## Calculated band gaps for crystals of space group P6_3/mmc

This table gathers calculated band gaps for 7 crystals of space group P6_3/mmc. The calculations were done in PySCF 2.15.1 with HSE06. All structures used here had first been relaxed with rev-vdW-DF2. Unlike the other columns, the mean atomic mass is not calculated here but taken from the formula.

```
crystal  band gap (eV)  mean atomic mass (u)
BN               4.781                 12.41
AlN              2.884                 20.49
GaN              2.434                 41.87
MoS2             1.463                 53.36
WSe2             1.442                113.93
MoTe2            1.109                117.05
WTe2             1.195                146.35
```

- The largest band gap belongs to BN (4.781 eV). The smallest band gap belongs to MoTe2 (1.109 eV).
- As a rule of thumb for this table, the mean atomic mass is lower in crystals whose band gap is larger.
- WTe2 and MoTe2 go against this. Although WTe2 has the larger band gap of the two, 1.195 eV against 1.109 eV, its mean atomic mass is higher, 146.35 u against 117.05 u.
- MoS2 and WSe2 have nearly the same band gap (1.463 eV and 1.442 eV) but clearly different mean atomic masses: 53.36 u and 113.93 u.